**Lattice parameter a and formation energy of crystals of space group P3m1 that contain carbon**

The table below lists the lattice parameter a and formation energy of 19 crystals of space group P3m1 that contain carbon, all calculated with PBE in CP2K.

| crystal | a (Å) | formation energy (eV/atom) |
|---|---|---|
| Si3Pb4C | 4.30 | 0.758 |
| GePb2C | 4.16 | 1.013 |
| Si3Sn4C | 4.14 | 0.481 |
| GeSn3C2 | 3.85 | 0.809 |
| Si4Ge2SnC | 3.83 | 0.362 |
| Si3Ge4C | 3.80 | 0.337 |
| Ge3C | 3.67 | 0.587 |
| Ge3Sn2C3 | 3.65 | 0.738 |
| MoGeSnC | 3.52 | 0.840 |
| V7GeSnC7 | 3.37 | 0.196 |
| SiSnC2 | 3.36 | 0.498 |
| Zr2NbCN2 | 3.23 | -1.384 |
| Si5Ge3C4 | 3.19 | 0.431 |
| NbSi3C4 | 3.14 | -0.103 |
| TiTaWC3 | 3.10 | -0.560 |
| TiTaC | 3.08 | -0.658 |
| Ti2VCN2 | 2.99 | -1.323 |
| TaWSiC | 2.99 | -0.158 |
| WMoSiC | 2.99 | -0.053 |

- A higher formation energy tended to go with a larger lattice parameter a in this set.
- Against this tendency, MoGeSnC had a higher formation energy than Si3Sn4C (0.840 eV/atom against 0.481 eV/atom) but a lattice parameter a that was smaller (3.52 Å against 4.14 Å).
- For Si3Ge4C 0.337 eV/atom, Si3Sn4C 0.481 eV/atom, Si3Pb4C 0.758 eV/atom, which differed only in one element taken from further down the same group, the formation energy rose at each step.